# Calculated density of states near the Fermi level and Fermi velocity, crystals of space group P4/mmm that contain nitrogen

Calculations with revPBE in GPAW gave the density of states near the Fermi level and Fermi velocity of 7 crystals of space group P4/mmm that contain nitrogen, which are listed in the table. The crystal structures had been relaxed with PBEsol before these calculations. Unlike the other columns, the mean atomic mass came directly from the formula of each crystal.

```
crystal  mean atomic mass (u)  DOS within 0.2 eV of the Fermi level (states/eV per atom)  mean Fermi velocity (×10⁵ m/s)
HfTiCN                  63.09                                                      0.299                             6.6
HfVCN                   63.86                                                      0.624                             4.3
TiMoN2                  42.96                                                      0.582                             5.5
ZrHfCN                  73.93                                                      0.231                             8.6
HfWCN                   97.09                                                      0.494                             6.4
ZrTiN2                  41.78                                                      0.407                             7.5
HfMoCN                  75.11                                                      0.606                             5.3
```

A higher Fermi velocity tended to go with a lower density of states near the Fermi level in this table. ZrTiN2 and HfTiCN did not fit this. The Fermi velocity of ZrTiN2 was higher (7.5 ×10⁵ m/s against 6.6 ×10⁵ m/s), but its density of states near the Fermi level, 0.407 states/eV per atom, was higher than the 0.299 states/eV per atom of HfTiCN. ZrHfCN came out with the highest Fermi velocity (8.6 ×10⁵ m/s), while HfVCN had the lowest (4.3 ×10⁵ m/s).